A table of mean nearest-neighbour distance and density for crystals that contain nitrogen

For this table we took 11 crystals that contain nitrogen and ran PET-OMAD-S calculations in UPET to get their mean nearest-neighbour distance and density. We did not compute the mean atomic mass. We just read it off the chemical formula.

```json
[
  {"crystal": "Zr2TeN (Pmm2)", "mean atomic mass (u)": 81, "mean nearest-neighbour distance (Å)": 2.506, "density (g/cm³)": 7.5},
  {"crystal": "Zr2Hf3TiC3N3 (P31m)", "mean atomic mass (u)": 70, "mean nearest-neighbour distance (Å)": 2.221, "density (g/cm³)": 10.0},
  {"crystal": "Zn3SbN (Pm-3m)", "mean atomic mass (u)": 66, "mean nearest-neighbour distance (Å)": 2.283, "density (g/cm³)": 7.4},
  {"crystal": "Zr2HfNb2N5 (I4mm)", "mean atomic mass (u)": 62, "mean nearest-neighbour distance (Å)": 2.214, "density (g/cm³)": 9.2},
  {"crystal": "Zr2PN (P4/mmm)", "mean atomic mass (u)": 57, "mean nearest-neighbour distance (Å)": 2.467, "density (g/cm³)": 6.3},
  {"crystal": "B3Sb2N (P3m1)", "mean atomic mass (u)": 48, "mean nearest-neighbour distance (Å)": 1.936, "density (g/cm³)": 5.7},
  {"crystal": "Zr3N2O3 (Cmcm)", "mean atomic mass (u)": 44, "mean nearest-neighbour distance (Å)": 2.095, "density (g/cm³)": 5.2},
  {"crystal": "MgScGaSnN4 (Pm)", "mean atomic mass (u)": 39, "mean nearest-neighbour distance (Å)": 2.015, "density (g/cm³)": 4.9},
  {"crystal": "Ga3AlN4 (Cm)", "mean atomic mass (u)": 37, "mean nearest-neighbour distance (Å)": 1.921, "density (g/cm³)": 5.4},
  {"crystal": "Ti2CN (R-3m)", "mean atomic mass (u)": 30, "mean nearest-neighbour distance (Å)": 2.119, "density (g/cm³)": 5.3},
  {"crystal": "Mg2SiGeN4 (I-4)", "mean atomic mass (u)": 26, "mean nearest-neighbour distance (Å)": 1.856, "density (g/cm³)": 3.8}
]
```

Looking down the mean nearest-neighbour distance column, Zr2TeN came out on top with 2.506 Å, while Mg2SiGeN4 was at the other end with 1.856 Å. Crystals whose mean nearest-neighbour distance was larger usually had a mean atomic mass that was higher as well, with some exceptions. Take Ti2CN and B3Sb2N. Ti2CN had a larger mean nearest-neighbour distance (2.119 Å vs. 1.936 Å) but a lower mean atomic mass (30 u vs. 48 u), which went against the trend.